This file covers 6 point defects in crystals that contain barium. Their maximum gap near the Fermi level and maximum atomic spin moment are results of calculations with PBEsol in SIESTA, not measured values. All calculations start from structures previously relaxed with PBE.

```
crystal       crystal structure                                                                  defect  max. gap near the Fermi level (eV)  max. spin moment of an atom (μB)
Ba2Sr2RuMoO8               Amm2                              Ba vacancy (site 1 of 2), cell of 27 atoms                                0.31                             0.819
BaLaGaO4             P2_12_12_1                                              Cd-doped, cell of 28 atoms                                3.02                             0.252
BaTiO3                      R3m  Ti vacancy, −1.6% biaxial strain in the (0001) plane, cell of 34 atoms                                2.28                             0.402
BaZrO3                     Cmmm                        16.7% N, +0.8% biaxial strain in the (110) plane                                1.66                             0.658
BaO2                     I4/mmm                                            Ba vacancy, cell of 23 atoms                                2.15                             0.355
BaHf2PbO6                  Pmm2                                            Hf vacancy, cell of 29 atoms                                2.57                             0.503
```

Across the table, the maximum atomic spin moment mostly falls as the maximum gap near the Fermi level rises, though not in every case. One case that departs from this is the Hf vacancy in BaHf2PbO6, whose maximum gap near the Fermi level of 2.57 eV exceeds the 2.15 eV of the Ba vacancy in BaO2, while its maximum atomic spin moment of 0.503 μB is larger than the 0.355 μB of the Ba vacancy in BaO2. Values of the maximum gap near the Fermi level lie between 0.31 eV, for the Ba vacancy in Ba2Sr2RuMoO8, and 3.02 eV, for Cd-doped BaLaGaO4.